Calculated mean nearest-neighbour distance and maximum zone-centre phonon frequency without LO shift of crystals of space group P4/mmm

Listed here are 18 crystals of space group P4/mmm together with their mean nearest-neighbour distance and maximum zone-centre phonon frequency without LO shift, which were computed with vdW-DF-cx using SIESTA. Some of the crystals considered here exist only on paper, and calculations of this kind cannot tell whether all of them can be made.

| crystal | mean nearest-neighbour distance (Å) | max. phonon at Γ, no LO shift (cm⁻¹) |
|---|---|---|
| MgZnO2 | 2.1342 | 489 |
| CaCdO2 | 2.2632 | 602 |
| RhIr | 2.6945 | 221 |
| Sc5InN6 | 2.2277 | 643 |
| CaCoO2 | 2.0316 | 622 |
| KLaSn2O6 | 2.2100 | 726 |
| VGa | 2.6380 | 284 |
| ZrTiGe2 | 2.6598 | 280 |
| CoNi | 2.4293 | 317 |
| HfTiN2 | 2.1917 | 586 |
| GaSnTe2 | 3.0820 | 102 |
| MgCuO2 | 2.0067 | 706 |
| Ga2Cu | 2.5341 | 237 |
| YPbPTe | 3.0358 | 177 |
| InSnTe2 | 3.1523 | 108 |
| AlCu | 2.6050 | 282 |
| ZrNbCN | 2.2475 | 599 |
| Li2SnPb | 3.0305 | 305 |

Of all the crystals in the table, KLaSn2O6 shows the highest maximum zone-centre phonon frequency without LO shift (726 cm⁻¹) and GaSnTe2 the lowest (102 cm⁻¹). There is a general tendency for the mean nearest-neighbour distance to be smaller in crystals whose maximum zone-centre phonon frequency without LO shift is higher. This is not without exceptions. Li2SnPb, whose maximum zone-centre phonon frequency without LO shift of 305 cm⁻¹ is higher than that of Ga2Cu (237 cm⁻¹), has a mean nearest-neighbour distance of 3.0305 Å, which is larger than the 2.5341 Å of Ga2Cu. Among the 3 crystals that contain tellurium, the maximum zone-centre phonon frequency without LO shift averages 129 cm⁻¹, whereas the others give a mean of 460 cm⁻¹.